## Calculated density and mean nearest-neighbour distance of crystals of three elements

Values of density and mean nearest-neighbour distance for 9 crystals of three elements are given below. They were calculated with UPET at the PET-OMat-S level. Mean atomic mass comes from the chemical formula, not from the calculations.

\begin{tabular}{lrrrr}
\hline
crystal & structure & density (g/cm³) & mean nearest-neighbour distance (Å) & mean atomic mass (u) \\
\hline
NbBiO4 & Pnna & 6.92 & 1.974 & 61 \\
Mn3FeSi4 & R3 & 6.09 & 2.276 & 42 \\
Al3BAs4 & Cm & 3.86 & 2.297 & 49 \\
Li4SeS & P4/mmm & 2.30 & 2.513 & 23 \\
CoCu6Pt & P4/mmm & 10.77 & 2.545 & 79 \\
NbNiMo2 & Heusler & 9.38 & 2.703 & 86 \\
In3TlS4 & I-42m & 5.29 & 2.735 & 85 \\
NbPt6Mo & P-6m2 & 17.92 & 2.769 & 170 \\
TiGaSb & Fdd2 & 7.03 & 2.773 & 80 \\
\hline
\end{tabular}

Of all crystals listed, TiGaSb has the largest mean nearest-neighbour distance (2.773 Å) and NbBiO4 the smallest (1.974 Å). The mean atomic mass and the mean nearest-neighbour distance tend to increase together in this table. An exception: NbBiO4 has a higher mean atomic mass than Li4SeS (61 u against 23 u), yet its mean nearest-neighbour distance of 1.974 Å is smaller than the 2.513 Å of Li4SeS. NbNiMo2 and TiGaSb also break the trend. The mean atomic mass is higher for NbNiMo2: 86 u against 80 u. The mean nearest-neighbour distance of NbNiMo2 is nevertheless smaller than that of TiGaSb, at 2.703 Å against 2.773 Å.